### Calculated density and mean nearest-neighbour distance of crystals of space group I4/mmm

Calculated values (vdW-DF-cx, SIESTA) of the density and mean nearest-neighbour distance for 14 crystals of space group I4/mmm follow. The formula alone determines the mean atomic mass given in the table.

```
crystal,density (g/cm³),mean nearest-neighbour distance (Å),mean atomic mass (u)
TiF4,3.291,1.85,25
Ca2GeO4,4.310,2.00,31
VSi2,4.628,2.56,36
Nb2O5,3.326,1.91,38
Ti2NbN3,6.460,2.10,38
K4Br2O,2.507,2.79,47
CaMg2Sn2S5,3.682,2.68,49
Mg2CdSn2S5,4.359,2.67,56
La2CuO4,7.226,2.14,58
BaCu2S2,5.801,2.57,66
SrRh2P2,6.533,2.54,71
RuMo2,10.865,2.71,98
CdAg2,10.149,2.85,109
LaI2,6.313,3.35,131
```

On the whole, sorting by mean atomic mass also sorts by density, with some departures. An exception: K4Br2O, with mean atomic mass 47 u, has a density of 2.507 g/cm³, while Ca2GeO4, with mean atomic mass 31 u, has 4.310 g/cm³. So K4Br2O has the higher mean atomic mass, but its density is lower. Why is K4Br2O less dense than Ca2GeO4 despite heavier atoms? Its volume per atom is larger (31.429 Å³ against 11.930 Å³), and this accounts for the difference. The highest density in the table belongs to RuMo2 (10.865 g/cm³), the lowest to K4Br2O (2.507 g/cm³).